Here we compare 6 point defects in crystals that contain platinum. For each, the table gives the distance to the site's neighbours and change in volume per atom. These were calculated with HSE06, using the unnamed code.

```json
[
  {"crystal": "PtTe2", "crystal structure": "CdI2 type", "defect": "S-doped, cell of 27 atoms", "mean distance to neighbours (Å)": 2.4767, "change in volume (%)": -0.07},
  {"crystal": "Pt2Si", "crystal structure": "P-62m", "defect": "16.7% Ge", "mean distance to neighbours (Å)": 2.5580, "change in volume (%)": 1.42},
  {"crystal": "Cu3Pt", "crystal structure": "Cu3Au type", "defect": "Au-doped, cell of 32 atoms", "mean distance to neighbours (Å)": 2.6501, "change in volume (%)": 0.53},
  {"crystal": "MnPt3", "crystal structure": "Cu3Au type", "defect": "Al-doped, cell of 32 atoms", "mean distance to neighbours (Å)": 2.7407, "change in volume (%)": -0.25},
  {"crystal": "Nb3Pt", "crystal structure": "Pm-3n", "defect": "12.5% Ni", "mean distance to neighbours (Å)": 2.8319, "change in volume (%)": -0.73},
  {"crystal": "Pt2Sn3", "crystal structure": "P6_3/mmc", "defect": "4.17% Ga", "mean distance to neighbours (Å)": 2.9862, "change in volume (%)": -0.84}
]
```

Pt2Si with 16.7% Ge has the largest change in volume per atom here, 1.42 %. Pt2Sn3 with 4.17% Ga has the smallest, -0.84 %. The change in volume per atom and the distance to the site's neighbours tend to move in opposite directions. A larger change in volume per atom mostly comes with a smaller distance to the site's neighbours. An exception appears with Pt2Si with 16.7% Ge and S-doped PtTe2. Of the two, Pt2Si with 16.7% Ge has the larger change in volume per atom: 1.42 % versus -0.07 %. Its distance to the site's neighbours, however, is larger: 2.5580 Å versus 2.4767 Å.